Gap between filled and empty levels and maximum shift of a host atom of point defects in crystals that contain nitrogen

For 9 point defects in crystals that contain nitrogen I give here the gap between filled and empty levels and maximum shift of a host atom. The values come from my own calculations with PBEsol, run in VASP.

```
crystal   crystal structure                                             defect  gap between filled and empty levels (eV)  max. shift of a host atom (Å)
Si2GeN4                Imma                   F interstitial, cell of 29 atoms                                     0.000                          0.107
Al4InN5                 R3m          N vacancy (site 1 of 5), cell of 39 atoms                                     0.000                          0.154
Y2GaN3                 P3m1                   Y interstitial, cell of 25 atoms                                     0.000                          2.019
Sc2InN3                C2/m                Sc-on-In antisite, cell of 24 atoms                                     0.810                          0.082
Sn3N4                  P31c          N vacancy (site 1 of 4), cell of 27 atoms                                     0.000                          0.165
GaIn3N4                P3m1                   H interstitial, cell of 33 atoms                                     0.000                          0.555
YAl2GaN4              P-42m                Ga-on-Al antisite, cell of 32 atoms                                     1.740                          0.057
SiGe5N8                  Pm  Si-on-Ge antisite (site 2 of 5), cell of 28 atoms                                     2.569                          0.088
GaInN2               Pmc2_1                       In vacancy, cell of 31 atoms                                     0.095                          0.234
```

I find the largest maximum shift of a host atom for the Y interstitial in Y2GaN3 and the smallest for the Ga-on-Al antisite in YAl2GaN4, at 2.019 Å and 0.057 Å respectively. On the whole, the gap between filled and empty levels is smaller where the maximum shift of a host atom is larger.

Compare the In vacancy in GaInN2 and the F interstitial in Si2GeN4. Although the maximum shift of a host atom of the In vacancy in GaInN2 (0.234 Å) is larger than that of the F interstitial in Si2GeN4 (0.107 Å), the gap between filled and empty levels of the In vacancy in GaInN2 (0.095 eV) is larger than that of the F interstitial in Si2GeN4 (0.000 eV). Averaged over the 4 crystals that contain gallium, the maximum shift of a host atom comes to 0.716 Å, against 0.119 Å for the rest.